Below are 8 crystals that contain hafnium with their maximum zone-centre phonon frequency without LO shift, elastic constant C11, minimum optical phonon frequency and volume per atom. Each value was computed in MACE at the MACE-MPA-0 level.

| crystal | structure | max. phonon at Γ, no LO shift (cm⁻¹) | C11 (GPa) | min. optical phonon at Γ (cm⁻¹) | volume per atom (Å³) |
|---|---|---|---|---|---|
| HfSn3Te8 | R-3m | 146.4 | 36 | 25 | 34.77 |
| HfNbSe4 | P-4m2 | 180.8 | 90 | 39 | 22.84 |
| Zr2HfSiO8 | I-4m2 | 904.7 | 125 | 11 | 12.57 |
| HfV5CN5 | P3m1 | 493.9 | 405 | 67 | 9.60 |
| ZrHfWN3 | P3m1 | 476.6 | 411 | 57 | 11.48 |
| Zr2HfTaN4 | P4mm | 521.9 | 436 | 77 | 11.78 |
| ZrHf2MoO8 | P-42m | 683.7 | 454 | 32 | 11.33 |
| Hf3VN4 | Pm-3m | 455.7 | 474 | 95 | 11.14 |

A higher elastic constant C11 usually goes with a smaller volume per atom in this table. The trend fails for Zr2HfTaN4 against HfV5CN5. Elastic constant C11: 436 GPa and 405 GPa. Volume per atom: 11.78 Å³ and 9.60 Å³. The volume per atom of Zr2HfTaN4 is larger despite the higher elastic constant C11. The 4 crystals that contain nitrogen have a mean elastic constant C11 of 432 GPa. The rest average 176 GPa.